### Lattice parameter c and volume per atom for crystals of space group Pnnm: calculated values

Here we have 9 crystals of space group Pnnm. Their lattice parameter c and volume per atom were computed with LDA, using VASP.

| crystal | c (Å) | volume per atom (Å³) |
|---|---|---|
| WMoN2 | 2.816 | 9.75 |
| OsP2 | 2.909 | 14.51 |
| RuAs2 | 2.954 | 16.34 |
| OsAs2 | 3.001 | 16.70 |
| PtGe2 | 2.910 | 17.26 |
| FeTe2 | 3.809 | 20.02 |
| MnZnTe2 | 4.174 | 20.43 |
| In4Se3 | 4.100 | 26.13 |
| SiSn | 4.220 | 26.45 |

As a rule, crystals with a larger lattice parameter c here also have a larger volume per atom, though not every pair follows it. Look at RuAs2 and PtGe2 to see that the rule is not strict: RuAs2 has a larger lattice parameter c (2.954 Å against 2.910 Å), but a smaller volume per atom (16.34 Å³ against 17.26 Å³). Looking at the volume per atom, SiSn sits at the top with 26.45 Å³, while WMoN2 is at the bottom with 9.75 Å³.